Crystals of the NiAs type compared by lattice parameter c and formation energy

Calculated values of lattice parameter c and formation energy are tabulated for 20 crystals of the NiAs type. The method is PBEsol and the program GPAW.

| crystal | c (Å) | formation energy (eV/atom) |
|---|---|---|
| FeSi | 7.00 | −0.434 |
| ZrGe | 6.79 | −0.614 |
| CuSn | 4.99 | −0.072 |
| WN | 5.75 | −0.400 |
| VN | 5.28 | −1.215 |
| PdSe | 5.65 | −0.290 |
| PtSn | 5.44 | −0.601 |
| PtSe | 5.50 | −0.076 |
| MgSe | 6.39 | −1.255 |
| PbO | 6.27 | −0.899 |
| BeTe | 5.98 | 0.062 |
| FeSe | 4.91 | −0.127 |
| GaN | 5.08 | −0.049 |
| RuSi | 5.92 | −0.410 |
| NiTe | 5.17 | −0.238 |
| CoAs | 4.96 | −0.316 |
| SbSe | 8.17 | −0.031 |
| MnAs | 5.35 | −0.209 |
| CoBi | 5.24 | 0.156 |
| CoAg | 8.94 | 0.451 |

Across this table, the formation energy gives no clear guide to the lattice parameter c. The extremes of formation energy are CoAg with 0.451 eV/atom and MgSe with −1.255 eV/atom. Crystals that contain cobalt (3 of them) have an average formation energy of 0.097 eV/atom, and the others one of −0.403 eV/atom.